**Crystals of four elements: band gaps**

The following table gives band gaps for 10 crystals of four elements. The values were obtained from HSEsol calculations performed with VASP. The structures used here are those obtained from an earlier relaxation with r2SCAN. The mean atomic mass requires no calculation beyond the formula and is given for reference.

```
crystal     structure  mean atomic mass (u)  band gap (eV)
PbSbNO2        P4/mmm                 74.99            0.0
LaZnAuSb2        P3m1                128.96            0.2
CdAg2GeTe4      I-42m                113.90            0.4
ZnAlAsSe          R3m                 61.56            2.3
ScAl2InN4        P3m1                 33.72            2.8
SrSc2FeO6         R-3                 32.94            2.9
BaCaTi2O6      P4/mmm                 36.91            3.2
Ba3ZrTi2O9       Pmm2                 49.53            3.6
NbAlSi2O8       I-4m2                 25.34            4.8
TiSi2GeO8        P3m1                 25.39            6.1
```

A larger band gap is, for the most part, accompanied by a lower mean atomic mass. The tendency does not hold for Ba3ZrTi2O9 and ScAl2InN4. Although Ba3ZrTi2O9 has a larger band gap (3.6 eV, against 2.8 eV for ScAl2InN4), its mean atomic mass of 49.53 u is higher than the 33.72 u of ScAl2InN4.